You'll find 12 crystals that contain aluminium listed below together with their effective hole mass, volume per atom and effective electron mass, each calculated with PBEsol using VASP.

```
crystal        structure  hole mass (mₑ)  volume per atom (Å³)  electron mass (mₑ)
Al4Bi2SbAs         P-4m2            0.07                  28.8                0.03
AlGaInAs3             Pm            0.08                  24.5                0.03
AlIn2As2P           Imm2            0.11                  25.3                0.05
Al4In2SbAs3P2         Cm            0.19                  24.6                0.10
Al6Sb3AsP2            Cm            0.21                  25.1                0.13
Al2Ga9InN12         P31m            0.45                  11.5                0.18
ZnAl2Ga2CdO8        Imm2            1.00                  10.5                0.27
Zn2Al2CdO6           R3m            1.15                  11.1                0.29
YSc4AlIn2N8           Pm            0.45                  11.6                0.33
Y3AlInN5              Cm            0.59                  13.1                0.40
Sc2Al5InO12           R3            2.56                   9.6                0.51
ScAlGaBiO6            R3            1.61                  10.9                0.71
```

If you compare two crystals, the one with the larger effective hole mass usually has the larger effective electron mass as well. The trend breaks down for ZnAl2Ga2CdO8 and YSc4AlIn2N8. Although ZnAl2Ga2CdO8 has the larger effective hole mass of the two (1.00 mₑ and 0.45 mₑ), its effective electron mass is smaller than that of YSc4AlIn2N8 (0.27 mₑ and 0.33 mₑ). Averaged over the 3 crystals that contain scandium, the effective electron mass is 0.52 mₑ. For the others it is 0.16 mₑ. Calculations of this kind can't tell us whether all of these crystals can actually be made, and some of them exist only on paper.